This section collects density of states near the Fermi level, change in volume per atom and distance to the site's neighbours for 8 point defects in crystals that contain palladium. The values are results of HSE06 calculations carried out with the unnamed plane-wave code.

```
crystal   crystal structure                      defect  DOS within 0.4 eV of the Fermi level (states/eV per atom)  change in volume (%)  mean distance to neighbours (Å)
PdTe              NiAs type   P-doped, cell of 32 atoms                                                        0.4                 -1.62                           2.5094
Cu3Pd            Cu3Au type                    16.7% Au                                                        0.2                  5.97                           2.6794
PdPt2                I4/mmm  Ga-doped, cell of 27 atoms                                                        1.0                 -0.29                           2.7374
TiPd3              P6_3/mmc                    8.33% Au                                                        0.4                  1.29                           2.7755
Ti2Pd                I4/mmm  Ag-doped, cell of 27 atoms                                                        0.5                  1.02                           2.7823
Pd9Sn2Bi             P4/mmm                    12.5% Cd                                                        0.2                 -0.13                           2.8540
PdSe2                  Pa-3  Sn-doped, cell of 24 atoms                                                        0.5                  4.42                           2.8586
CaNbPd6              P4/mmm  La-doped, cell of 32 atoms                                                        0.2                  0.88                           2.9350
```

Among these crystals, Cu3Pd with 16.7% Au has the largest change in volume per atom (5.97 %), while P-doped PdTe has the smallest (-1.62 %). The change in volume per atom does not follow the distance to the site's neighbours in any evident way for this set of crystals. A similar distance to the site's neighbours does not imply a similar change in volume per atom here. For Pd9Sn2Bi with 12.5% Cd the distance to the site's neighbours is 2.8540 Å and the change in volume per atom -0.13 %, for Sn-doped PdSe2 the distance to the site's neighbours is 2.8586 Å and the change in volume per atom 4.42 %.